Calculated mean nearest-neighbour distance and band gap for 11 crystals of space group Cmcm are tabulated here. Method: PBEsol, program: Quantum ESPRESSO 7.5. Only the mean atomic mass is not computed here. It is derived from the formula.

| crystal | mean nearest-neighbour distance (Å) | mean atomic mass (u) | band gap (eV) |
|---|---|---|---|
| MgHf2O5 | 2.015 | 58 | 4.863 |
| KTaO3 | 2.022 | 54 | 4.160 |
| BaCuO2 | 2.056 | 58 | 0.000 |
| CaMoO3 | 2.076 | 37 | 0.000 |
| VPb3N3 | 2.092 | 102 | 0.000 |
| CsLiO | 2.129 | 52 | 1.665 |
| CaIrS2O | 2.246 | 62 | 0.000 |
| ZrPt | 2.751 | 143 | 0.000 |
| Ti3Sn | 2.797 | 66 | 0.000 |
| LaGa | 2.880 | 104 | 0.000 |
| BaGe | 3.007 | 105 | 0.000 |

The mean nearest-neighbour distance and the mean atomic mass tend to rise together, with some exceptions. The comparison between CaMoO3 and MgHf2O5 breaks the pattern. The mean nearest-neighbour distance is 2.076 Å for CaMoO3 and 2.015 Å for MgHf2O5, but the mean atomic mass of CaMoO3, 37 u, is lower than the 58 u found for MgHf2O5.

The mean nearest-neighbour distance ranges from 2.015 Å for MgHf2O5 to 3.007 Å for BaGe. A similar mean nearest-neighbour distance does not ensure a similar mean atomic mass: BaCuO2 and VPb3N3 have 2.056 Å and 2.092 Å, yet 58 u and 102 u.